For 20 aluminium vacancies we calculated the outward shift of the neighbours, defect formation energy and maximum shift of a host atom with MACE-MPA-0 in MACE 0.3.16, and the results are gathered in the table below.

\begin{tabular}{lrrrrr}
\hline
crystal & crystal structure & defect & mean outward shift of neighbours (Å) & defect formation energy (eV) & max. shift of a host atom (Å) \\
\hline
AlP & I-4m2 & Al vacancy, −2\% biaxial strain in the (001) plane, cell of 31 atoms & -0.15 & 3.318 & 0.16 \\
Ti3Ta3Al2C4 & P3m1 & Al vacancy (next to 6 Al and 6 Ti), cell of 47 atoms & 0.00 & 2.282 & 0.06 \\
LuAl2 & cubic Laves & Al vacancy, cell of 23 atoms & -0.04 & 1.611 & 0.04 \\
Al5GaAs6 & Pmm2 & Al vacancy (site 1 of 3), cell of 23 atoms & 0.22 & 3.291 & 0.80 \\
Al5GaIn2N8 & P3m1 & Al vacancy (site 4 of 5), cell of 47 atoms & 0.37 & 8.111 & 0.44 \\
HfAl & P4/mmm & Al vacancy, cell of 31 atoms & 0.00 & 2.535 & 0.05 \\
Al2Cu & CdI2 type & Al vacancy, cell of 26 atoms & -0.03 & 0.578 & 0.06 \\
YScAl2N4 & R-3m & Al vacancy, cell of 31 atoms & 0.14 & 6.034 & 0.16 \\
Al5Ga3As8 & Cm & Al vacancy (site 2 of 4), cell of 31 atoms & -0.23 & 3.109 & 0.25 \\
AlIn2N3 & P3m1 & Al vacancy, cell of 23 atoms & 0.35 & 7.771 & 0.46 \\
Sc4AlN5 & R-3m & Al vacancy, cell of 39 atoms & 0.14 & 6.770 & 0.14 \\
AlSb & wurtzite & Al vacancy, −0.75\% biaxial strain in the (0001) plane, cell of 35 atoms & -0.27 & 1.549 & 0.28 \\
ZnAl4CdO8 & F-43m & Al vacancy, cell of 27 atoms & 0.23 & 10.939 & 0.29 \\
Al2CS & R3m & Al vacancy (3-fold site), cell of 27 atoms & 0.27 & 4.830 & 0.27 \\
AlPt & P2\_13 & Al vacancy, cell of 31 atoms & 0.01 & 0.088 & 0.07 \\
AlAg & WC type & Al vacancy, +0.8\% biaxial strain in the (0001) plane, cell of 35 atoms & -0.03 & 0.305 & 0.05 \\
Al4GaN5 & C2/m & Al vacancy (site 2 of 2), cell of 29 atoms & 0.15 & 5.610 & 0.16 \\
Al7Ni & C2/m & Al vacancy (next to 11 Al and 1 Ni), cell of 31 atoms & -0.06 & 0.243 & 0.47 \\
AlInSbAs & Pmm2 & Al vacancy, cell of 31 atoms & -0.21 & 1.584 & 0.34 \\
Al7Co & P-6m2 & Al vacancy (site 1 of 4), cell of 31 atoms & -0.11 & 1.580 & 0.13 \\
\hline
\end{tabular}

The highest defect formation energy in the table belongs to the Al vacancy in ZnAl4CdO8 (10.939 eV), and the lowest to the Al vacancy in AlPt (0.088 eV). Sorting the table by defect formation energy shows the outward shift of the neighbours mostly rising with it, so crystals with a higher defect formation energy usually have a larger outward shift of the neighbours. The Al vacancy in Al5Ga3As8 and the Al vacancy in AlPt break the pattern: the Al vacancy in Al5Ga3As8 has the higher defect formation energy of the two (3.109 eV versus 0.088 eV), and still its outward shift of the neighbours (-0.23 Å) is smaller than that of the Al vacancy in AlPt (0.01 Å). Splitting the table helps here: the 5 crystals that contain nitrogen reach a mean defect formation energy of 6.859 eV, and the remaining ones 2.523 eV. The Al vacancy in AlP and the Al vacancy in Al5GaAs6 match closely in defect formation energy (3.318 eV versus 3.291 eV) but are well apart in outward shift of the neighbours, where the Al vacancy in AlP has -0.15 Å and the Al vacancy in Al5GaAs6 has 0.22 Å.